# Effective electron mass and effective hole mass across crystals of space group P3m1 that contain nitrogen

This table covers 14 crystals of space group P3m1 that contain nitrogen. It shows effective electron mass and effective hole mass. These were computed with LDA, using Quantum ESPRESSO 7.5. The mean atomic mass does not depend on the method. It follows from the formula. Keep in mind that some of these crystals exist only on paper. The calculations do not show which ones can be made.

| crystal | electron mass (mₑ) | mean atomic mass (u) | hole mass (mₑ) |
|---|---|---|---|
| InB2N3 | 0.338 | 30 | 0.571 |
| AlGaIn4N6 | 0.069 | 53 | 0.188 |
| ScAl2InN4 | 0.304 | 34 | 0.845 |
| InBN2 | 0.206 | 38 | 0.438 |
| Al4GaInN6 | 0.339 | 31 | 0.792 |
| YGaBiN3 | 0.156 | 68 | 0.283 |
| Y2Al3GaN6 | 0.407 | 34 | 0.556 |
| Ga3AlN4 | 0.224 | 37 | 0.565 |
| GaInN2 | 0.072 | 53 | 0.200 |
| InB2PN2 | 0.272 | 33 | 0.353 |
| AlGaIn6N8 | 0.060 | 56 | 0.178 |
| ScAl2GaN4 | 0.884 | 28 | 0.924 |
| GaB2PN2 | 0.405 | 25 | 0.380 |
| BeCdNCl | 0.215 | 43 | 0.460 |

ScAl2GaN4 has the largest effective electron mass, at 0.884 mₑ. AlGaIn6N8 has the smallest, at 0.060 mₑ. Compare effective electron mass and mean atomic mass. In most cases, the crystal with the larger effective electron mass has the lower mean atomic mass. Y2Al3GaN6 and InB2N3 are one exception. The effective electron mass of Y2Al3GaN6 is larger (0.407 mₑ against 0.338 mₑ). But its mean atomic mass is higher (34 u against 30 u).